### Crystals of space group C222 that contain arsenic compared by lattice parameter c and band gap

For 14 crystals of space group C222 that contain arsenic we calculated lattice parameter c and band gap with PBE, using VASP 6.6.1, and collected the results in the table. The mean atomic mass needs no calculation, since the formula already fixes it.

| crystal | c (Å) | band gap (eV) | mean atomic mass (u) |
|---|---|---|---|
| AlGaIn4As6 | 6.03 | 0.000 | 83.79 |
| Sr2Ni3CuAs4 | 5.91 | 0.000 | 71.46 |
| AlGa4InAs6 | 5.82 | 0.231 | 72.52 |
| AlGa2As3 | 5.74 | 0.650 | 65.20 |
| Al3In3As4P2 | 5.88 | 0.795 | 65.59 |
| Ga2In4As4PN | 5.81 | 0.000 | 78.62 |
| RbKMg4As2S2 | 6.51 | 0.962 | 43.58 |
| Sr2NiCu3As4 | 5.95 | 0.000 | 72.43 |
| GaAlAs2 | 5.74 | 0.948 | 61.64 |
| AlGa5As6 | 5.75 | 0.412 | 68.76 |
| In2SbAs | 8.08 | 0.000 | 106.58 |
| Al3SbAs2 | 5.90 | 0.873 | 58.76 |
| Ga3In3As4P2 | 5.92 | 0.000 | 76.27 |
| Ga3AsP2 | 5.58 | 1.057 | 57.67 |

For the 6 crystals that contain indium, the mean band gap is 0.171 eV. For all other crystals it is 0.613 eV. There is a tendency for the mean atomic mass to be lower in crystals whose band gap is larger. An exception appears with AlGa4InAs6 (band gap 0.231 eV, mean atomic mass 72.52 u) and Sr2Ni3CuAs4 (band gap 0.000 eV, mean atomic mass 71.46 u): the crystal with the larger band gap, AlGa4InAs6, has the higher mean atomic mass.